## Density of states near the Fermi level, elastic constant C12 and density of crystals that contain niobium

Using Quantum ESPRESSO 7.5 at the PBEsol level, we obtained the density of states near the Fermi level, elastic constant C12 and density of 6 crystals that contain niobium, as listed below.

```
crystal             DOS within 0.2 eV of the Fermi level (states/eV per atom)  C12 (GPa)  density (g/cm³)
BaNb2PbO6 (Fm-3m)                                                        0.32     112.19              7.8
TaNbN (P3m1)                                                             0.38     127.54             12.0
Zr2NbSi2 (P4/mbm)                                                        0.41      88.81              6.4
NbCo2Cu (P4/mmm)                                                         0.65     250.88              9.4
NbCo3 (Cu3Au type)                                                       0.94     185.99              9.7
Nb4N (Pm-3m)                                                             0.96     212.13              8.3
```

Across the table, density of states near the Fermi level and elastic constant C12 broadly rise together. One departure from this trend involves Zr2NbSi2 and BaNb2PbO6: although the density of states near the Fermi level of Zr2NbSi2 is higher (0.41 states/eV per atom versus 0.32 states/eV per atom), its elastic constant C12, 88.81 GPa, is lower than that of BaNb2PbO6, 112.19 GPa.